**Volume per atom and band gap for a set of crystals that contain thallium**

For 9 crystals that contain thallium, the volume per atom and band gap were calculated with PBE, using Quantum ESPRESSO 7.5, and are given below. The mean atomic mass in the table was not a result of the calculations but followed from the formula.

```
crystal	structure	mean atomic mass (u)	volume per atom (Å³)	band gap (eV)
CsTlBi2O4	C2	102.4	26.139	2.325
AlTlO2	Fd-3m	65.8	16.581	2.194
AlTlBi2	P4/mmm	162.3	29.184	0.000
LiTlSnP2	P-4m2	78.4	27.469	0.000
CsTlICl	P4mm	124.9	48.246	2.756
Sc2Tl	P6_3/mmc	98.1	23.361	0.000
TlS	I4/mcm	118.2	25.666	0.000
ZnCrTlFe	P4mm	94.4	16.089	0.000
NaTlI2	P4/mmm	120.3	36.448	2.189
```

Crystals with a higher mean atomic mass mostly had a larger volume per atom as well. One counterexample was Sc2Tl, whose mean atomic mass of 98.1 u was higher than that of LiTlSnP2, at 78.4 u. Its volume per atom, 23.361 Å³, was nevertheless smaller than the 27.469 Å³ found for LiTlSnP2. Of the crystals in the table, CsTlICl had the largest volume per atom, at 48.246 Å³, and ZnCrTlFe the smallest, at 16.089 Å³.

These calculations did not establish that all of the crystals can be made. Some of them have been described only on paper.